For 14 crystals of space group P-4m2, we calculated the mean nearest-neighbour distance and density with PBE, using SIESTA. The results are collected in the table that follows. Only the mean atomic mass does not come from the calculations, since it is determined by the formula.

| crystal | mean atomic mass (u) | mean nearest-neighbour distance (Å) | density (g/cm³) |
|---|---|---|---|
| LuScAu2Sn2 | 141.88 | 2.846 | 9.9 |
| GeSn3 | 107.19 | 2.775 | 5.3 |
| NaLi2AgSe2 | 50.45 | 2.771 | 3.8 |
| Li2CuS2 | 28.31 | 2.386 | 2.7 |
| BiSbO4 | 65.79 | 2.249 | 8.0 |
| LaTaO4 | 63.98 | 2.179 | 8.3 |
| TaBiO4 | 75.65 | 2.158 | 9.8 |
| Ga2PN | 46.11 | 2.138 | 4.7 |
| LuNbO4 | 55.31 | 2.084 | 7.9 |
| Al2PN | 24.74 | 2.081 | 2.7 |
| ZrHfO4 | 55.62 | 2.078 | 8.0 |
| BiVO4 | 53.99 | 2.070 | 7.2 |
| B2PN | 16.65 | 1.745 | 3.1 |
| AlBN2 | 16.45 | 1.704 | 3.3 |

- There is a general tendency in the table for a higher mean atomic mass to go along with a higher density.
- The tendency does not hold everywhere. Compared with ZrHfO4, GeSn3 has a higher mean atomic mass (107.19 u against 55.62 u) but a lower density (5.3 g/cm³ against 8.0 g/cm³).
- Of the two, GeSn3 is the less dense even though its atoms are heavier. The explanation lies entirely in the space they occupy: 33.88 Å³ per atom in GeSn3, against 11.49 Å³ in ZrHfO4.
- The 6 crystals that contain oxygen have a mean density of 8.2 g/cm³, while the rest average 4.4 g/cm³.